**How crystals of two elements differ in bulk modulus, elastic constant C11 and shear modulus**

None of the values below were measured. The bulk modulus, elastic constant C11 and shear modulus of these 9 crystals of two elements were calculated with vdW-DF in SIESTA.

| crystal | structure | bulk modulus (GPa) | C11 (GPa) | shear modulus (GPa) |
|---|---|---|---|---|
| TaCo3 | Cu3Au type | 236 | 347 | 120.9 |
| ZnO | zinc blende | 139 | 173 | 49.1 |
| OsS2 | Pa-3 | 165 | 393 | 124.5 |
| LiMg | CsCl type | 25 | 35 | 18.2 |
| LiAg | CsCl type | 46 | 57 | 19.3 |
| Mg2Si | antifluorite | 53 | 115 | 45.5 |
| Si3N4 | P6_3/m | 221 | 387 | 121.7 |
| Co3Mo | Cu3Au type | 242 | 367 | 129.1 |
| ZnCu | CsCl type | 84 | 97 | 31.3 |

Co3Mo tops the list for bulk modulus with 242 GPa, while LiMg comes last with 25 GPa. Where the bulk modulus is higher, the shear modulus is mostly higher too. The tendency has exceptions, among them TaCo3 and OsS2. Although the bulk modulus of TaCo3 is higher, at 236 GPa against 165 GPa, its shear modulus is lower: 120.9 GPa against 124.5 GPa.